Crystals of space group F-43m: density of states near the Fermi level, minimum optical phonon frequency and mean nearest-neighbour distance

Each of the 13 crystals of space group F-43m below appears with its density of states near the Fermi level, minimum optical phonon frequency and mean nearest-neighbour distance, computed with r2SCAN in VASP.

\begin{tabular}{lrrr}
\hline
crystal & DOS within 0.2 eV of the Fermi level (states/eV per atom) & min. optical phonon at Γ (cm⁻¹) & mean nearest-neighbour distance (Å) \\
\hline
ZrInFeCo & 0.22 & 199.7 & 2.69 \\
HfInFeCo & 0.24 & 174.1 & 2.67 \\
TiInFeCo & 0.25 & 232.0 & 2.60 \\
InCu2Ag & 0.26 & 111.0 & 2.72 \\
InAgAu2 & 0.26 & 85.7 & 2.88 \\
CuAgPdSb & 0.27 & 95.2 & 2.79 \\
AlCuAgPd & 0.31 & 134.2 & 2.65 \\
InCd2Ag & 0.35 & 58.4 & 3.04 \\
Fe2PtPb & 0.48 & 122.5 & 2.75 \\
GaFe2Pt & 0.50 & 170.9 & 2.58 \\
TiTaCuRu & 0.67 & 128.2 & 2.69 \\
TaNbW2 & 0.69 & 160.4 & 2.79 \\
Fe2CoSn & 0.83 & 180.9 & 2.59 \\
\hline
\end{tabular}

- The minimum optical phonon frequency ranges from 58.4 cm⁻¹ for InCd2Ag to 232.0 cm⁻¹ for TiInFeCo.
- There is a tendency for the minimum optical phonon frequency to be lower where the mean nearest-neighbour distance is larger.
- Compared with GaFe2Pt, ZrInFeCo has the larger mean nearest-neighbour distance (2.69 Å against 2.58 Å), but its minimum optical phonon frequency, 199.7 cm⁻¹, is higher than the 170.9 cm⁻¹ of GaFe2Pt.
- For TiInFeCo 232.0 cm⁻¹, ZrInFeCo 199.7 cm⁻¹, HfInFeCo 174.1 cm⁻¹, which differ only in one element taken down a group, the minimum optical phonon frequency drops at each step.
- The 4 crystals that contain cobalt have a mean minimum optical phonon frequency of 196.7 cm⁻¹, while the others average 118.5 cm⁻¹.